Crystals that contain indium compared by effective hole mass, birefringence, volume per atom and effective electron mass

For 12 crystals that contain indium, the effective hole mass, birefringence, volume per atom and effective electron mass listed here come from calculations with r2SCAN, carried out in the unnamed plane-wave code.

| crystal | hole mass (mₑ) | birefringence, extraordinary less ordinary index | volume per atom (Å³) | electron mass (mₑ) |
|---|---|---|---|---|
| Al2Ga3InN6 (P31m) | 0.5 | 0.0262 | 11.627 | 0.221 |
| Al3In2AsP4 (R3m) | 0.3 | 0.0365 | 23.002 | 0.352 |
| Mg2InAgS4 (I-42m) | 0.6 | −0.0313 | 23.608 | 0.239 |
| InP (zinc blende) | 0.2 | 0.0000 | 25.760 | 0.074 |
| RbInS2 (I4/mcm) | 0.8 | 0.2813 | 27.677 | 0.306 |
| KInS2 (I4/mcm) | 1.0 | 0.2919 | 25.628 | 0.308 |
| LiInS2 (I-42d) | 0.7 | 0.0616 | 22.829 | 0.321 |
| ScInO3 (P6_3/mmc) | 1.4 | −0.0365 | 12.801 | 0.358 |
| Sc2AlInO6 (R3) | 1.7 | −0.0531 | 11.079 | 0.512 |
| Al3InO6 (R-3) | 2.0 | −0.0977 | 10.048 | 0.389 |
| CsInS2 (I4/mcm) | 0.8 | 0.2732 | 30.678 | 0.325 |
| Be2InCuS4 (I-42m) | 0.6 | 0.0588 | 17.614 | 0.297 |

As a rule, crystals with a higher birefringence here also have a larger volume per atom, though the pattern is not without exceptions. LiInS2 and InP go against the tendency: LiInS2 has the higher birefringence of the two (0.0616 against 0.0000), while its volume per atom is smaller (22.829 Å³ against 25.760 Å³).

Another counterexample comes from Be2InCuS4 and Mg2InAgS4. Although Be2InCuS4 has a higher birefringence (0.0588 versus -0.0313), its volume per atom is smaller than that of Mg2InAgS4, at 17.614 Å³ against 23.608 Å³. A mean birefringence of 0.1559 for the 6 crystals that contain sulfur stands against -0.0208 for all the others. Of all the crystals listed, KInS2 has the highest birefringence, namely 0.2919, and Al3InO6 the lowest, namely -0.0977.